Calculated Young's modulus and transverse speed of sound for crystals that contain bromine

The following table covers 19 crystals that contain bromine and gives their Young's modulus and transverse speed of sound as calculated with PBEsol in Quantum ESPRESSO 7.5.

```
crystal                     Young's modulus (GPa)  transverse speed of sound (km/s)
H4BrN (P-43m)                               32.10                               2.2
Na4I3Br (Pm-3m)                             24.39                               1.6
Sr2CaAsBr3 (P4/mmm)                         52.80                               2.3
Na4BrCl3 (Pm-3m)                            35.71                               2.4
Cs2BrCl (Heusler)                           23.38                               1.4
Na2IBr (P4/mmm)                             25.84                               1.7
Cs4IBr3 (Pm-3m)                             13.59                               1.2
Cu2IBr (P-4m2)                              40.00                               1.6
Cs2IBrO6 (Cm)                               30.98                               1.6
Rb2IBr (P4/mmm)                             15.36                               1.3
Cs2AgBiI4Br2 (I4/mmm)                       23.70                               1.3
KBr (CsCl type)                             25.72                               1.8
Ba2LiBrO6 (Fm-3m)                          121.75                               2.9
Cs3BrCl2 (P-3m1)                            24.89                               1.5
RbAgBr2 (P4/mmm)                            23.64                               1.4
CsPbBr3 (cubic perovskite)                  23.22                               1.4
Cs2IBr (P4/mmm)                             12.76                               1.1
K2IBr (P4/mmm)                              18.11                               1.5
ScV2BrN2 (P-6m2)                           183.67                               3.5
```

ScV2BrN2 has the highest Young's modulus in the table, at 183.67 GPa, and Cs2IBr the lowest, at 12.76 GPa. A higher Young's modulus usually goes with a higher transverse speed of sound in this set. Cs2AgBiI4Br2 and K2IBr go the other way. Cs2AgBiI4Br2 has the higher Young's modulus, 23.70 GPa against 18.11 GPa, and still its transverse speed of sound is lower, 1.3 km/s against 1.5 km/s. Replacing one element by the next in its group lowers the Young's modulus each time: Na2IBr 25.84 GPa, K2IBr 18.11 GPa, Rb2IBr 15.36 GPa, Cs2IBr 12.76 GPa.